Calculated minimum direct gaps of crystals that contain nitrogen

We calculated the minimum direct gaps of 13 crystals that contain nitrogen with TASK. The runs were done in VASP. The table shows the results. The crystal structures were relaxed beforehand with a different method, r2SCAN. Note on the mean atomic mass: it is taken from the formula. It was not calculated.

| crystal | structure | mean atomic mass (u) | minimum direct gap (eV) |
|---|---|---|---|
| ScAl5N6 | P-4m2 | 22.0 | 3.899 |
| AlN | wurtzite | 20.5 | 5.993 |
| ScIn5N6 | P-4m2 | 58.6 | 0.947 |
| YN | rock salt | 51.5 | 1.554 |
| ScInN2 | C2/m | 46.9 | 2.298 |
| InN | wurtzite | 64.4 | 0.553 |
| In6AsN5 | P31m | 69.5 | 0.336 |
| Al3InPN3 | Pm | 33.6 | 0.817 |
| AlBPN | Pmc2_1 | 20.7 | 1.806 |
| GaAlN2 | P-4m2 | 31.2 | 4.119 |
| Al6AsN5 | P31m | 25.6 | 4.535 |
| ScGa5N6 | P-4m2 | 39.8 | 2.965 |
| MgTiN2 | P3m1 | 25.0 | 2.411 |

Crystals with a larger minimum direct gap mostly have a lower mean atomic mass. GaAlN2 is an exception. Its minimum direct gap is larger than that of AlBPN (4.119 eV against 1.806 eV). But its mean atomic mass is higher: 31.2 u against 20.7 u. The trend likewise fails for YN and Al3InPN3. With 1.554 eV, YN has a larger minimum direct gap than Al3InPN3 at 0.817 eV. But YN has a higher mean atomic mass: 51.5 u against 33.6 u. The largest value of the minimum direct gap is 5.993 eV, for AlN. The smallest is 0.336 eV, for In6AsN5.